### Formation energy and density of states near the Fermi level of crystals that contain carbon

The table lists formation energy and density of states near the Fermi level for 9 crystals that contain carbon, all computed with optB88-vdW in VASP.

```
crystal  structure  formation energy (eV/atom)  DOS within 0.2 eV of the Fermi level (states/eV per atom)
GePb4C        P3m1                      0.5355                                                      0.436
Si4GeC        P3m1                      0.3556                                                      0.084
MoSi2C3       P3m1                      0.0610                                                      0.253
TiCrC         P3m1                     -0.3936                                                      0.895
TiWC          P3m1                     -0.5118                                                      0.351
TiMoC         P3m1                     -0.5154                                                      0.629
ZrHfC2        R-3m                     -1.0596                                                      0.146
Hf2PC         R-3m                     -1.1659                                                      0.305
Ti2CN        P-6m2                     -1.3155                                                      0.378
```

At 0.5355 eV/atom, the formation energy of GePb4C is the highest here. The formation energy of Ti2CN, -1.3155 eV/atom, is the lowest. In this set, the formation energy shows no clear trend with the density of states near the Fermi level. TiCrC -0.3936 eV/atom, TiMoC -0.5154 eV/atom, TiWC -0.5118 eV/atom: the formation energy changes direction along the group.